The density and electronic permittivity shown here for 14 crystals that contain molybdenum were not measured but calculated, with PBE+D3(BJ) as implemented in the unnamed code. The column for the mean atomic mass was determined by the formula of each compound, not by the calculations.

| crystal | structure | density (g/cm³) | electronic relative permittivity | mean atomic mass (u) |
|---|---|---|---|---|
| W3MoS8 | P-6m2 | 7.188 | 11.921 | 75.33 |
| WMoS4 | P-6m2 | 6.500 | 12.191 | 68.01 |
| WMoS4 | P-3m1 | 6.500 | 12.201 | 68.01 |
| WMo3S8 | Pmm2 | 5.809 | 12.464 | 60.68 |
| WMo3S8 | P-6m2 | 5.811 | 12.482 | 60.68 |
| WMo3S8 | Cm | 5.838 | 12.745 | 60.68 |
| WMoSe2S2 | P3m1 | 7.485 | 13.003 | 83.64 |
| WMo3Se3S5 | Pm | 6.582 | 13.015 | 72.41 |
| WMoSe2S2 | Pm | 7.469 | 13.273 | 83.64 |
| WMoSe2S2 | Cm | 7.455 | 13.316 | 83.64 |
| WMoSe4 | P-3m1 | 8.329 | 13.679 | 99.28 |
| WMoSe4 | P-6m2 | 8.331 | 13.692 | 99.28 |
| WMo3Se8 | P-6m2 | 7.726 | 14.015 | 91.95 |
| MoSe2 | P6_3/mmc | 7.122 | 14.325 | 84.63 |

On the whole, the electronic permittivity increased with the mean atomic mass, so that crystals with a higher mean atomic mass mostly had a higher electronic permittivity. A comparison of W3MoS8 and WMo3S8 (Cm) gave a contrary result: W3MoS8 had a higher mean atomic mass (75.33 u, against 60.68 u for WMo3S8 (Cm)), but its electronic permittivity was lower (11.921, against 12.745). Among the crystals in the table, 10 contain sulfur. Their mean electronic permittivity was 12.661, while that of the others was 13.928.